### Reading a table of point defects in crystals that contain zinc: outward shift of the neighbours and defect formation energy

Consider the following 9 point defects in crystals that contain zinc. Their outward shift of the neighbours and defect formation energy were calculated using MACE at the MACE-MPA-0 level, and the results are given in the table.

```
crystal     crystal structure                                                                  defect  mean outward shift of neighbours (Å)  defect formation energy (eV)
Mg3Zn4O7                  R3m                              Zn vacancy (site 1 of 4), cell of 41 atoms                                 0.216                           4.7
ZnS                      Imm2  Zn vacancy, +0.75% biaxial strain in the (110) plane, cell of 31 atoms                                -0.109                           3.6
Li2MgZnAg4               R-3m                                     Li-on-Mg antisite, cell of 32 atoms                                -0.029                           0.0
MgZn3S4                  P3m1                              Zn vacancy (site 1 of 3), cell of 31 atoms                                 0.028                           3.8
BaZnSnSb2              Cmc2_1                                     Sn-on-Zn antisite, cell of 30 atoms                                 0.150                           0.3
InGaZnO4                  R3m                                     In-on-Ga antisite, cell of 28 atoms                                 0.129                           1.3
Y2ZnS4                 spinel                                      Y-on-Zn antisite, cell of 28 atoms                                 0.159                          -2.4
Sc2ZnO4                   R3m                              O vacancy (next to 3 Sc), cell of 27 atoms                                -0.048                           6.6
ZnHgSiSe4                 I-4                                     Si-on-Se antisite, cell of 35 atoms                                -0.099                           2.3
```

In this table there is no clear relation between the outward shift of the neighbours and the defect formation energy. The highest defect formation energy in the table belongs to the O vacancy in Sc2ZnO4, at 6.6 eV, and the lowest to the Y-on-Zn antisite in Y2ZnS4, at -2.4 eV. Of the crystals listed, 3 contain oxygen. Their mean defect formation energy is 4.2 eV, against 1.3 eV for the others.

All defects are taken as neutral, with energies referred to atoms exchanged with the pure elements.